Computed birefringence, electronic permittivity and mean nearest-neighbour distance for a set of crystals that contain oxygen

The table lists the birefringence, electronic permittivity and mean nearest-neighbour distance of 8 crystals that contain oxygen, calculated with PBEsol in VASP 6.6.1.

| crystal | birefringence, extraordinary less ordinary index | electronic relative permittivity | mean nearest-neighbour distance (Å) |
|---|---|---|---|
| MgTiB2O6 (R-3) | −0.2186 | 4.3 | 1.51 |
| ZrHfTiGeO8 (I-4) | −0.1354 | 5.4 | 1.87 |
| BaTi2PbO6 (I4mm) | −0.1269 | 6.7 | 2.04 |
| Lu2ScAlO6 (R3) | −0.0724 | 4.3 | 2.00 |
| Lu2AlGaO6 (R3) | −0.0648 | 4.1 | 1.99 |
| ZnSiO3 (R3c) | −0.0242 | 4.0 | 1.82 |
| KTaO3 (cubic perovskite) | 0.0000 | 5.6 | 2.16 |
| LuPO4 (I4_1/amd) | 0.1032 | 3.4 | 1.67 |

Among these crystals, the mean nearest-neighbour distance reached its maximum of 2.16 Å for KTaO3 and its minimum of 1.51 Å for MgTiB2O6. In most cases, a higher electronic permittivity was accompanied by a larger mean nearest-neighbour distance. An exception was MgTiB2O6, whose electronic permittivity of 4.3 exceeded the 4.0 of ZnSiO3, while its mean nearest-neighbour distance of 1.51 Å was smaller than the 1.82 Å of ZnSiO3.